Films with (100) faces: minimum direct gap, ionisation energy and surface energy

Below are minimum direct gap, ionisation energy and surface energy of 15 films with (100) faces. All values were calculated with LDA in SIESTA.

```
crystal          crystal structure    film  minimum direct gap (eV)  ionisation energy (eV)  surface energy (J/m²)
LiZrSiP(100)                P4/nmm   3.5 Å                    0.381                     3.6                   1.81
BaZnAsF(100)                P4/nmm   4.2 Å                    1.177                     3.8                   0.87
SnPbTeSe(100)               P4/nmm   8.8 Å                    0.638                     4.6                   0.44
Pb2SeS(100)                 P4/nmm   6.4 Å                    0.932                     4.6                   0.67
GaInTe5(100)                   I-4   7.9 Å                    0.968                     5.2                   0.36
ZrO2(100)                 P4_2/nmc   8.9 Å                    3.103                     5.2                   1.85
ZnHg2Te2Se(100)               Imm2   4.4 Å                    1.592                     5.4                   0.33
HfO2(100)                 P4_2/nmc   7.1 Å                    3.697                     6.0                   1.52
B3PN2(100)                    Imm2   5.5 Å                    1.764                     6.1                   1.71
Cd2SeS(100)                 Pmn2_1   6.3 Å                    2.052                     6.2                   0.50
Cd3Br4F2(100)               I4/mmm  11.9 Å                    1.790                     6.9                   0.26
Ga2O3(100)                    C2/m  11.9 Å                    2.278                     7.4                   0.86
TiO2(100)                     Pbcn   4.6 Å                    3.111                     8.1                   1.59
SnSiO4(100)                P-42_1m   4.4 Å                    2.659                     8.2                   0.97
GeO2(100)                   rutile   6.7 Å                    2.231                     8.6                   1.36
```

The ionisation energy of GeO2(100), 8.6 eV, is the highest in the table. That of LiZrSiP(100), 3.6 eV, is the lowest. A larger minimum direct gap generally goes with a higher ionisation energy here, though not in every case. ZrO2(100) and Cd3Br4F2(100) go against this: ZrO2(100) has the larger minimum direct gap (3.103 eV against 1.790 eV) but the lower ionisation energy (5.2 eV against 6.9 eV).